Table of shear modulus, elastic constant C33 and density for crystals of space group R3m that contain phosphorus

I ran PET-OMat-S calculations in UPET 0.3.1 on 14 crystals of space group R3m that contain phosphorus to get their shear modulus, elastic constant C33 and density. The table gives the results.

```
crystal      shear modulus (GPa)  C33 (GPa)  density (g/cm³)
Al4PN3                        79      330.8            2.977
Al5As3P2                      43      147.5            3.120
GaAlP2                        49      161.5            3.155
Al3In2P5                      39      144.4            3.367
Al5Sb4P                       29      107.9            3.840
Al2In3P4N                     38      150.7            4.049
Al2Ga3Sb2P3                   34      124.9            4.084
BeGeAsP                       48      152.8            4.111
GaIn2As2P5                    21       87.8            4.188
Ga5Sb2P3                      34      117.5            4.665
InB4PN4                       43      251.8            4.689
Ga7Sb4P3                      32      113.1            4.877
Ga5Sb4P                       29      101.5            5.114
In5Sb4P                       18       80.1            5.261
```

In this set the density is lowest for Al4PN3 (2.977 g/cm³) and highest for In5Sb4P (5.261 g/cm³). I see the shear modulus and the density moving in opposite directions in most cases: a crystal with a higher shear modulus usually has a lower density.

An exception I find is InB4PN4, whose shear modulus (43 GPa) is higher than that of Al5Sb4P (29 GPa) while its density (4.689 g/cm³) is higher than that of Al5Sb4P (3.840 g/cm³). Another case that does not fit is BeGeAsP compared with Al3In2P5. The shear modulus of BeGeAsP is higher (48 GPa for BeGeAsP, 39 GPa for Al3In2P5), while its density is higher (4.111 g/cm³ for BeGeAsP, 3.367 g/cm³ for Al3In2P5). The 7 crystals that contain aluminium have a mean density of 3.513 g/cm³, the others one of 4.701 g/cm³.